The table below lists the density, formation energy and net spin moment per atom of 15 crystals of space group P-3m1 that contain nickel, all calculated with PBEsol in VASP 6.6.1.

```
crystal     density (g/cm³)  formation energy (eV/atom)  net moment per atom (μB)
Sc5NiN6                4.81                      −1.634                      0.08
Ti3Ni2                 5.86                      −0.133                      0.37
MnNiP2                 5.99                      −0.544                      0.40
MnNiSe2                7.12                      −0.330                      0.78
Mn2CoNiSi2             7.13                      −0.492                      0.79
CrNiSe2                7.17                      −0.309                      0.57
CrNiAs2                7.54                      −0.220                      0.42
CrNiTe2                8.03                      −0.092                      0.66
Fe8CoNi3               8.70                       0.079                      1.81
MnFe2Ni9               9.01                      −0.089                      1.19
Co2NiCu3               9.32                       0.218                      0.55
GaNi9Ge2               9.38                      −0.340                      0.04
FeNi4Pd                9.67                       0.057                      0.90
Ni3Pd                 10.07                       0.104                      0.55
CoNiPd                10.34                       0.099                      0.89
```

Crystals with a higher formation energy mostly have a higher density as well. Ti3Ni2 and GaNi9Ge2 go against this. Although Ti3Ni2 has the higher formation energy of the two, −0.133 eV/atom against −0.340 eV/atom, its density is lower, 5.86 g/cm³ against 9.38 g/cm³.